Linear thermal expansion coefficient at 300 K, mean nearest-neighbour distance and shear modulus for crystals of two elements

This table holds linear thermal expansion coefficient at 300 K, mean nearest-neighbour distance and shear modulus of 9 crystals of two elements. None of it is measured. I calculated everything with PBEsol in VASP.

```
crystal              linear thermal expansion at 300 K (×10⁻⁶/K)  mean nearest-neighbour distance (Å)  shear modulus (GPa)
OsS2 (Pa-3)                                                  5.4                                 2.28               148.56
CaF2 (fluorite)                                             18.5                                 2.35                42.07
CrW3 (Fm-3m)                                                 5.0                                 2.67               143.20
OsRe (Pmma)                                                  4.8                                 2.69               253.36
LiGa3 (Cu3Au type)                                          29.1                                 2.82                23.26
LiAg3 (Cu3Au type)                                          18.8                                 2.82                30.17
NaAg2 (cubic Laves)                                         19.4                                 2.93                28.16
LuAg2 (I4/mmm)                                              14.2                                 2.95                38.13
BaZn (R-3m)                                                 19.9                                 3.45                16.78
```

OsRe has the highest shear modulus in the table, 253.36 GPa. BaZn has the lowest, 16.78 GPa. Where the shear modulus is higher, the linear thermal expansion coefficient at 300 K is mostly smaller. One exception: OsS2 has a higher shear modulus than CrW3, 148.56 GPa against 143.20 GPa, but its linear thermal expansion coefficient at 300 K is larger, 5.4 ×10⁻⁶/K against 5.0 ×10⁻⁶/K. Mean shear modulus: 32.15 GPa for the 3 crystals that contain silver, 104.54 GPa for the rest.